Using VASP 6.6.1 and r2SCAN, I worked out the volume per atom and density of 15 crystals that contain carbon. The results are gathered in the table. No calculation lies behind the mean atomic mass. The formula fixes it.

| crystal | structure | volume per atom (Å³) | mean atomic mass (u) | density (g/cm³) |
|---|---|---|---|---|
| AlSi3C | R-3m | 17.22 | 24.6 | 2.4 |
| BiC | rock salt | 16.68 | 110.5 | 11.0 |
| Ta2C | CdI2 type | 13.84 | 124.6 | 15.0 |
| ZrC | WC type | 13.61 | 51.6 | 6.3 |
| Si2C | P-3m1 | 13.14 | 22.7 | 2.9 |
| Ti3C2 | P-3m1 | 12.08 | 33.5 | 4.6 |
| HfC | CsCl type | 11.92 | 95.3 | 13.3 |
| Zn2C | antifluorite | 11.46 | 47.6 | 6.9 |
| ZnH4C4O4 | C2 | 10.79 | 14.0 | 2.1 |
| SiC | R3m | 10.33 | 20.0 | 3.2 |
| SiC | P6_3mc | 10.32 | 20.0 | 3.2 |
| SiC2 | P-3m1 | 8.99 | 17.4 | 3.2 |
| SiC2 | P3m1 | 8.89 | 17.4 | 3.2 |
| Be3C2 | P-3m1 | 7.15 | 10.2 | 2.4 |
| Be2C | antifluorite | 6.75 | 10.0 | 2.5 |

Of all the crystals in the table, Ta2C has the highest density, 15.0 g/cm³. The lowest density, 2.1 g/cm³, belongs to ZnH4C4O4. I see a general tendency for the density to be higher when the mean atomic mass is higher. It is a tendency, not a law. The rule does not hold for AlSi3C compared with SiC2 (P-3m1). Its mean atomic mass is higher (24.6 u versus 17.4 u), but its density is lower (2.4 g/cm³ versus 3.2 g/cm³). The lower density of AlSi3C compared with SiC2 (P-3m1) comes down to volume alone. Its atoms are heavier, but they also take up more room, 17.22 Å³ per atom against 8.99 Å³. Dividing mean atomic mass by volume per atom gives the density, and the larger volume tips the balance.